Outward shift of the neighbours and maximum shift of a host atom of niobium vacancies

The table holds calculated outward shift of the neighbours and maximum shift of a host atom of 14 niobium vacancies. Method: PBEsol. Program: VASP.

| crystal | crystal structure | defect | mean outward shift of neighbours (Å) | max. shift of a host atom (Å) |
|---|---|---|---|---|
| KNbO3 | Amm2 | Nb vacancy, −1% biaxial strain in the (100) plane, cell of 29 atoms | -0.236 | 1.5 |
| ZrHfNb2O8 | Pmm2 | Nb vacancy, cell of 23 atoms | 0.240 | 0.5 |
| TaNbCo4 | F-43m | Nb vacancy, cell of 23 atoms | -0.046 | 0.3 |
| TaNbCN | P6_3mc | Nb vacancy, −0.8% biaxial strain in the (0001) plane, cell of 31 atoms | 0.018 | 0.2 |
| Nb2MoSi6 | C222 | Nb vacancy, cell of 35 atoms | -0.084 | 0.2 |
| Ta2Nb3N5 | P-6m2 | Nb vacancy (site 2 of 2), cell of 39 atoms | 0.077 | 0.2 |
| TaNbMn4 | F-43m | Nb vacancy, cell of 23 atoms | -0.054 | 0.1 |
| Ta2NbN3 | Amm2 | Nb vacancy, cell of 29 atoms | 0.118 | 0.1 |
| ZrNbN2 | P-6m2 | Nb vacancy, cell of 35 atoms | 0.114 | 0.1 |
| LiNbO2 | P6_3/mmc | Nb vacancy, cell of 31 atoms | 0.054 | 0.1 |
| TaNbC2 | R-3m | Nb vacancy, cell of 27 atoms | 0.029 | 0.1 |
| NbSe2 | – | Nb vacancy, sheet, cell of 35 atoms | -0.076 | 0.1 |
| NbP | I4_1md | Nb vacancy, cell of 35 atoms | -0.040 | 0.1 |
| NbPd3 | I4/mmm | Nb vacancy, cell of 35 atoms | 0.003 | 0.0 |

The Nb vacancy in ZrHfNb2O8 has the largest outward shift of the neighbours in the table, 0.240 Å. The smallest outward shift of the neighbours belongs to the Nb vacancy in KNbO3, with -0.236 Å. In this table, the outward shift of the neighbours does not follow the maximum shift of a host atom in any clear way. The crystals that contain nitrogen number 4. Their outward shift of the neighbours is 0.082 Å on average, against -0.021 Å for the others.